Calculated values of density and mean nearest-neighbour distance, crystals that contain indium

Values of density and mean nearest-neighbour distance were calculated for 8 crystals that contain indium using r2SCAN-L in VASP and are tabulated here.

| crystal | density (g/cm³) | mean nearest-neighbour distance (Å) |
|---|---|---|
| Ti3In (Cu3Au type) | 6.0 | 2.939 |
| Ga7In (I4/mmm) | 6.3 | 2.916 |
| AlGa2InAs4 (P-42m) | 5.0 | 2.489 |
| Mg2InCuS4 (I-42m) | 3.4 | 2.380 |
| In4C3 (R-3m) | 6.8 | 2.243 |
| InAuPd2Sn (P3m1) | 10.8 | 2.718 |
| Ga3In5 (Fmmm) | 6.8 | 3.102 |
| AlGaInN3 (I4mm) | 6.4 | 2.001 |

No consistent trend links the density to the mean nearest-neighbour distance across these crystals.

Some of these crystals exist only on paper. Calculations of this kind do not tell whether all of them can be made.